Using SevenNet-0 as implemented in SevenNet, the mean nearest-neighbour distance and surface energy were computed for 9 films with (001) faces. The table summarizes these values.

\begin{tabular}{lrrrr}
\hline
crystal & crystal structure & film & mean nearest-neighbour distance (Å) & surface energy (J/m²) \\
\hline
PtS2(001) & Pnnm & 3.7 Å & 2.2063 & 0.136 \\
BaO(001) & rock salt & 8.4 Å & 2.7292 & 0.325 \\
FeAs4(001) & C2/c & 14.8 Å & 2.3004 & 0.715 \\
WMo2Si6(001) & C222 & 19.9 Å & 2.5348 & 0.938 \\
Al9Rh2(001) & P2\_1/c & 13.0 Å & 2.4886 & 1.073 \\
SnO2(001) & I4\_1/amd & 20.8 Å & 2.0887 & 1.281 \\
LiAlO2(001) & P4\_12\_12 & 7.8 Å & 1.7698 & 1.560 \\
HfO2(001) & rutile & 19.4 Å & 2.0276 & 1.765 \\
Ta(001) & bcc & 6.6 Å & 2.8184 & 2.725 \\
\hline
\end{tabular}

In this table, the mean nearest-neighbour distance and the surface energy show no clear relation to each other. The largest mean nearest-neighbour distance in the table belongs to Ta(001) (2.8184 Å), while LiAlO2(001) has the smallest (1.7698 Å).